## Films with (001) faces: mean nearest-neighbour distance and surface energy

For 15 films with (001) faces, mean nearest-neighbour distance and surface energy were calculated with PET-OMat-S, using UPET.

| crystal | crystal structure | film | mean nearest-neighbour distance (Å) | surface energy (J/m²) |
|---|---|---|---|---|
| VO2(001) | rutile | 7.1 Å | 1.8530 | 1.5 |
| ZrHfO4(001) | P2_1/c | 10.8 Å | 2.0180 | 1.3 |
| NbC(001) | rock salt | 17.9 Å | 2.2027 | 1.1 |
| NiSi(001) | Pnma | 14.1 Å | 2.2843 | 1.8 |
| Si(001) | I4_1/amd | 5.3 Å | 2.3891 | 0.6 |
| Fe(001) | bcc | 12.7 Å | 2.4535 | 2.7 |
| CoRh(001) | P2/m | 12.6 Å | 2.5262 | 1.9 |
| W2MoSi6(001) | Immm | 9.7 Å | 2.5728 | 2.6 |
| CuAg(001) | P2_1/m | 17.9 Å | 2.5916 | 1.0 |
| PbS(001) | rock salt | 12.0 Å | 2.7418 | 0.1 |
| CdSb(001) | Pbca | 4.4 Å | 2.7817 | 0.2 |
| SnSb(001) | rock salt | 6.2 Å | 2.9427 | 0.1 |
| PbTe(001) | rock salt | 9.7 Å | 3.1919 | 0.2 |
| BaBr2(001) | Pnma | 14.8 Å | 3.2603 | 0.2 |
| K(001) | bcc | 10.4 Å | 4.5287 | 0.1 |

A lower surface energy is mostly found in crystals whose mean nearest-neighbour distance is larger. An exception: W2MoSi6(001) has a larger mean nearest-neighbour distance than NbC(001) (2.5728 Å against 2.2027 Å), while its surface energy is higher (2.6 J/m² against 1.1 J/m²). 3 crystals here contain silicon. Their surface energy averages 1.7 J/m², against 0.9 J/m² for the others. A similar mean nearest-neighbour distance need not mean a similar surface energy. W2MoSi6(001) has 2.5728 Å and 2.6 J/m², CuAg(001) has 2.5916 Å and 1.0 J/m².